Crystals that contain oxygen and their minimum direct gap and volume per atom

PBE calculations performed in Quantum ESPRESSO provide the minimum direct gap and volume per atom of the 10 crystals that contain oxygen collected here.

\begin{tabular}{lrrr}
\hline
crystal & structure & minimum direct gap (eV) & volume per atom (Å³) \\
\hline
NaNbO3 & R3m & 3.42 & 12.764 \\
BaMgTeO & R3m & 1.15 & 25.743 \\
Cr2O3 & R-3c & 1.57 & 9.739 \\
TiAl2PbO6 & I-42m & 1.49 & 10.447 \\
LuAlO3 & P6\_3/mmc & 4.07 & 11.280 \\
ZrSi2O6 & C222 & 5.29 & 17.435 \\
LiNbO3 & Amm2 & 3.44 & 12.732 \\
Ba2ZrSi2O8 & P4bm & 4.58 & 15.836 \\
CdSn2O5 & Cmcm & 0.57 & 14.641 \\
TaTlPb2O6 & Fm-3m & 2.06 & 14.905 \\
\hline
\end{tabular}

The largest minimum direct gap in the table belongs to ZrSi2O6 (5.29 eV), the smallest minimum direct gap to CdSn2O5 (0.57 eV). Neither a rising nor a falling trend of the volume per atom with the minimum direct gap can be identified in these data.